# Crystals that contain zinc: volume per atom, shear modulus and Debye temperature

SIESTA 5.4.2 was used with PW91 to calculate the volume per atom, shear modulus and Debye temperature of the 11 crystals that contain zinc tabulated below.

```json
[
  {"crystal": "ZnCd2Te3", "structure": "I-4m2", "volume per atom (Å³)": 34.2, "shear modulus (GPa)": 11.13, "elastic Debye temperature (K)": 147.42},
  {"crystal": "ZnCd2Se3", "structure": "I-4m2", "volume per atom (Å³)": 27.8, "shear modulus (GPa)": 17.11, "elastic Debye temperature (K)": 199.47},
  {"crystal": "ZnCd2S3", "structure": "I-4m2", "volume per atom (Å³)": 24.1, "shear modulus (GPa)": 21.05, "elastic Debye temperature (K)": 252.32},
  {"crystal": "ZnSe", "structure": "wurtzite", "volume per atom (Å³)": 23.4, "shear modulus (GPa)": 25.89, "elastic Debye temperature (K)": 262.01},
  {"crystal": "LaZnPt2", "structure": "P4/mmm", "volume per atom (Å³)": 19.7, "shear modulus (GPa)": 26.98, "elastic Debye temperature (K)": 182.79},
  {"crystal": "LuZnAlPd", "structure": "F-43m", "volume per atom (Å³)": 17.4, "shear modulus (GPa)": 27.96, "elastic Debye temperature (K)": 229.63},
  {"crystal": "TiZn", "structure": "R-3m", "volume per atom (Å³)": 15.8, "shear modulus (GPa)": 35.13, "elastic Debye temperature (K)": 323.77},
  {"crystal": "LiZnAlF6", "structure": "P312", "volume per atom (Å³)": 10.5, "shear modulus (GPa)": 41.24, "elastic Debye temperature (K)": 503.08},
  {"crystal": "MgZnIn4O8", "structure": "F-43m", "volume per atom (Å³)": 13.4, "shear modulus (GPa)": 56.14, "elastic Debye temperature (K)": 429.69},
  {"crystal": "MgZn2N2", "structure": "P-3m1", "volume per atom (Å³)": 11.2, "shear modulus (GPa)": 58.25, "elastic Debye temperature (K)": 487.21},
  {"crystal": "ZnPt3", "structure": "Cu3Au type", "volume per atom (Å³)": 15.2, "shear modulus (GPa)": 64.35, "elastic Debye temperature (K)": 257.51}
]
```

At 503.08 K, the Debye temperature of LiZnAlF6 is the highest in the table, whereas that of ZnCd2Te3, at 147.42 K, is the lowest. Crystals with a larger volume per atom generally have a lower Debye temperature, although the pattern is not without exceptions.

One counter-example is ZnCd2S3, whose volume per atom of 24.1 Å³ is larger than the 19.7 Å³ of LaZnPt2. Even so, its Debye temperature is higher, at 252.32 K compared with 182.79 K. Along ZnCd2S3 252.32 K, ZnCd2Se3 199.47 K, ZnCd2Te3 147.42 K, where one element is swapped for its heavier group neighbour at each step, the Debye temperature falls steadily. Averaged over the 3 entries that contain cadmium, the Debye temperature is 199.74 K, compared with 334.46 K for the rest.